For 7 crystals of space group I-42m, the band gaps were calculated with PW91 in FLEUR and are given in the table. All crystal structures had previously been relaxed using PBEsol. Unlike the other columns, the mean atomic mass is not calculated but taken from the formula. PW91 usually gives band gaps that are smaller than the measured values. The calculations say nothing about whether each crystal can actually be made. Several of them are hypothetical.

| crystal | mean atomic mass (u) | band gap (eV) |
|---|---|---|
| Cd4TeSeS2 | 90.0 | 0.7 |
| NaLaTi2O6 | 35.4 | 2.1 |
| Fe2Co6Ni6PdPt | 69.9 | 0.0 |
| CaTi2PbO6 | 43.9 | 1.9 |
| KLaTi2O6 | 37.0 | 2.0 |
| SrCaTi2O6 | 31.9 | 2.3 |
| KScTi2O6 | 27.6 | 2.1 |

The largest band gap in the table belongs to SrCaTi2O6, at 2.3 eV, and the smallest to Fe2Co6Ni6PdPt, at 0.0 eV. In general, the mean atomic mass is lower where the band gap is larger. The tendency does not hold for Cd4TeSeS2 and Fe2Co6Ni6PdPt. Although Cd4TeSeS2 has a larger band gap, 0.7 eV against 0.0 eV, its mean atomic mass of 90.0 u is higher than the 69.9 u of Fe2Co6Ni6PdPt.